Table of mean nearest-neighbour distance, formation energy and density: crystals of four elements

The table lists mean nearest-neighbour distance, formation energy and density for 6 crystals of four elements, calculated with PBEsol in SIESTA 5.4.2.

```
crystal             mean nearest-neighbour distance (Å)  formation energy (eV/atom)  density (g/cm³)
Li2SnS2O (P1)                                      2.12                      -1.280            3.272
InAgAuPd (F-43m)                                   2.81                      -0.253           12.785
Sr2VAlO6 (P4/mmm)                                  2.02                      -3.061            5.268
La2HfPbO6 (P4/mmm)                                 2.25                      -2.496            8.245
SiGe2SnO8 (P2)                                     1.85                      -1.876            6.007
BaTlSiH (P3m1)                                     2.38                      -0.314            6.623
```

By and large, the crystals with the higher formation energy are also those with the larger mean nearest-neighbour distance. Against this tendency, the formation energy of Li2SnS2O exceeds that of La2HfPbO6 (-1.280 eV/atom against -2.496 eV/atom), while its mean nearest-neighbour distance is smaller: 2.12 Å against 2.25 Å.

Such calculations say nothing about whether every one of these crystals can be made, and some have been described only on paper.